The table below lists the mean nearest-neighbour distance and surface energy of 14 films that contain germanium, all calculated with PET-MAD-S 1.6 in UPET.

```
crystal	crystal structure	film	mean nearest-neighbour distance (Å)	surface energy (J/m²)
TaGe2(001)	Fddd	4.4 Å	2.633	1.64
ZnGeO3(11-20)	R-3	10.0 Å	1.863	1.41
GeTe(11-20)	R3m	6.3 Å	2.678	0.45
SiGe2C(11-20)	P3m1	3.5 Å	2.014	0.49
SrGeF6(110)	Fm-3m	5.9 Å	1.862	0.54
TaWSi2Ge2(010)	Amm2	9.3 Å	2.581	1.85
MgGeN2(11-20)	P3m1	8.0 Å	1.853	1.30
GeO2(101)	rutile	7.2 Å	1.780	1.74
ZrTiSi2Ge2(100)	C2	6.6 Å	2.586	1.49
Si3Ge2C(100)	Imm2	3.6 Å	1.978	0.98
GeP3(10-11)	R-3m	15.4 Å	2.272	0.48
MgGeO3(001)	C2/c	5.1 Å	1.776	1.29
TiSiGe(001)	C2/c	4.3 Å	2.497	1.67
Pt3Ge(010)	C2/m	7.8 Å	2.439	1.81
```

For these crystals, the surface energy and the mean nearest-neighbour distance appear to vary independently of one another. At one end of the range stands GeTe(11-20), with a mean nearest-neighbour distance of 2.678 Å, and at the other MgGeO3(001), with 1.776 Å.